# Summary of volume per atom and formation energy for crystals of space group Imm2 that contain tin

Below are the volume per atom and formation energy of 11 crystals of space group Imm2 that contain tin, as calculated using PET-MAD-S 1.6 in UPET.

```
crystal	volume per atom (Å³)	formation energy (eV/atom)
CsRbSnI5Br	42.89	-1.260
La3Ag2Au2Sn4	25.18	-0.713
Sn5Te2Se2S	29.48	-0.337
Si5Sn2C3	16.36	0.749
Hf2GeSnC2	19.11	-0.020
CuAuSn2	20.85	-0.054
Si4GeSn5	27.53	0.126
GeSnC14	7.70	1.020
SrCaSn2Se6	27.82	-1.007
Ge3Sn3N8	11.58	0.070
Si3GeSn2	25.15	0.123
```

For formation energy, the extremes are GeSnC14 at 1.020 eV/atom and CsRbSnI5Br at -1.260 eV/atom, the former being the highest and the latter the lowest in the table. The data suggest that the formation energy is generally lower for crystals with a larger volume per atom. Si4GeSn5 and Hf2GeSnC2 are an exception: the volume per atom of Si4GeSn5 is larger (27.53 Å³ against 19.11 Å³), but its formation energy of 0.126 eV/atom is higher than that of Hf2GeSnC2 (-0.020 eV/atom).